# Comparing crystals that contain sulfur by Debye temperature and volume per atom

The table below lists the Debye temperature and volume per atom of 10 crystals that contain sulfur. All values were calculated with r2SCAN in the unnamed code.

| crystal | structure | elastic Debye temperature (K) | volume per atom (Å³) |
|---|---|---|---|
| Al3CuP2S2 | P-4m2 | 479 | 19.4 |
| TaSN | P4/nmm | 405 | 12.8 |
| BeCu3S4 | P-43m | 373 | 16.5 |
| ZnGaCuS3 | Cm | 366 | 19.0 |
| Ta2SeSN2 | P4mm | 353 | 13.4 |
| In2S3 | R-3c | 284 | 22.3 |
| In4Cu4TeSe3S4 | P1 | 245 | 23.5 |
| ZnCu2PbSe2S2 | Fmm2 | 235 | 22.2 |
| Pb4Se3S | Pm-3m | 208 | 28.8 |
| Cd3HgTe2SeS | Cm | 163 | 31.1 |

Across most of the table, the crystals with a larger volume per atom are the ones with a lower Debye temperature. This does not hold for Al3CuP2S2 and Ta2SeSN2. Although Al3CuP2S2 has the larger volume per atom of the two (19.4 Å³ against 13.4 Å³), its Debye temperature is higher, at 479 K against 353 K. Looking at the Debye temperature column, Al3CuP2S2 comes out on top with 479 K and Cd3HgTe2SeS at the bottom with 163 K. Among the crystals, 5 contain selenium. Their mean Debye temperature is 241 K, compared with 381 K for the remaining ones.